### Calculated effective electron mass, volume per atom and minimum direct gap of crystals of four elements

For 6 crystals of four elements, the effective electron mass, volume per atom and minimum direct gap were calculated with r2SCAN+rVV10+SOC in the unnamed plane-wave code and are given below.

```
crystal     structure  electron mass (mₑ)  volume per atom (Å³)  minimum direct gap (eV)
MgBeGe2As4        I-4                0.21                21.971                    1.050
MgBeSi2As4        I-4                0.38                20.986                    1.326
YSc2In2N5        Imm2                0.32                12.474                    1.395
PbH9C3Cl       P2_1/m                0.67                11.505                    4.096
YSc2Ga2N5        Imm2                0.36                11.335                    1.417
YSc2Al2N5        Imm2                0.34                10.918                    1.306
```

The effective electron mass follows the minimum direct gap in most cases: a larger minimum direct gap, a larger effective electron mass. YSc2In2N5 and MgBeSi2As4 do not follow this: YSc2In2N5 has the larger minimum direct gap (1.395 eV against 1.326 eV), but its effective electron mass is smaller (0.32 mₑ against 0.38 mₑ). Of all entries, the effective electron mass is largest for PbH9C3Cl, at 0.67 mₑ, and smallest for MgBeGe2As4, at 0.21 mₑ. Replacing one element by the next one down its group does not shift the effective electron mass consistently: YSc2Al2N5 0.34 mₑ, YSc2Ga2N5 0.36 mₑ, YSc2In2N5 0.32 mₑ.